Using PBE as implemented in VASP 6.6.1, the mean nearest-neighbour distance, shear modulus and maximum zone-centre phonon frequency without LO shift were computed for 16 crystals of space group P-3m1. The table summarizes these values. The mean atomic mass needs no calculation, since it is determined by the formula of each crystal.

```
crystal    mean nearest-neighbour distance (Å)  mean atomic mass (u)  shear modulus (GPa)  max. phonon at Γ, no LO shift (cm⁻¹)
AlGa2N3                                   2.09                  34.7                  155                                   674
Li2ZrN2                                   2.12                  26.6                  114                                   617
NaLiV2O4                                  2.06                  24.5                  113                                   744
NaLiTa2O4                                 2.17                  57.0                  104                                   651
ScAl2GaO6                                 1.92                  26.5                  100                                   731
NaLiNb2O4                                 2.17                  35.0                   98                                   676
SrMg2N2                                   2.29                  32.8                   70                                   476
Sr2CaO3                                   2.53                  43.9                   59                                   454
Lu2O3                                     2.22                  79.6                   44                                   522
La2O3                                     2.44                  65.2                   37                                   427
Mg2SnSe3                                  2.82                  67.4                   32                                   288
SiSn                                      2.57                  73.4                   20                                   368
CdPb2Se3                                  3.00                 127.3                   20                                   147
K2BaS2                                    3.12                  55.9                   13                                   195
KTlI2                                     3.59                 124.3                    5                                   106
CsNaI2                                    3.49                 102.4                    5                                   131
```

- Crystals with a larger mean nearest-neighbour distance tend to have a lower shear modulus, although the relation is not strict.
- A case that does not fit is that of Li2ZrN2 and ScAl2GaO6. The mean nearest-neighbour distance is 2.12 Å for Li2ZrN2 and 1.92 Å for ScAl2GaO6, and the shear modulus is 114 GPa and 100 GPa, so the crystal with the larger mean nearest-neighbour distance here has the higher shear modulus.
- The shear modulus does not change in one direction along the series NaLiV2O4 113 GPa, NaLiNb2O4 98 GPa, NaLiTa2O4 104 GPa, even though only one element is replaced by the next one down its group.